# Crystals that contain strontium: elastic constant C33 and Poisson's ratio from calculation

The values in the table are the elastic constant C33 and Poisson's ratio of 6 crystals that contain strontium, each calculated with SevenNet-0 in SevenNet.

```json
[
  {"crystal": "KSrNb2O6 (P4/mmm)", "C33 (GPa)": 337.0, "Poisson's ratio": 0.2884},
  {"crystal": "Sr2HfNbO6 (P4/mmm)", "C33 (GPa)": 305.0, "Poisson's ratio": 0.3054},
  {"crystal": "Sr2ZrNbO6 (P4/mmm)", "C33 (GPa)": 303.8, "Poisson's ratio": 0.3024},
  {"crystal": "Sr2TiNbO6 (P4/mmm)", "C33 (GPa)": 287.8, "Poisson's ratio": 0.2934},
  {"crystal": "SrCaPd8Sn4 (I422)", "C33 (GPa)": 166.8, "Poisson's ratio": 0.4240},
  {"crystal": "SrAgSCl (P4/nmm)", "C33 (GPa)": 57.6, "Poisson's ratio": 0.4031}
]
```

- No crystal in the table exceeded the Poisson's ratio of SrCaPd8Sn4, which came to 0.4240, and none fell below the 0.2884 of KSrNb2O6.
- Broadly, the crystals with the higher elastic constants C33 were those with the lower Poisson's ratios.
- Not every pair followed this tendency. Sr2HfNbO6 had the higher elastic constant C33 (305.0 GPa against 287.8 GPa for Sr2TiNbO6), yet its Poisson's ratio was higher: 0.3054 against 0.2934.
- Along the series Sr2TiNbO6 0.2934, Sr2ZrNbO6 0.3024, Sr2HfNbO6 0.3054, in which one element moved down a group of the periodic table, the Poisson's ratio rose at every step.

Not all of these crystals were necessarily makeable, and calculations like these could not tell. Some existed only on paper.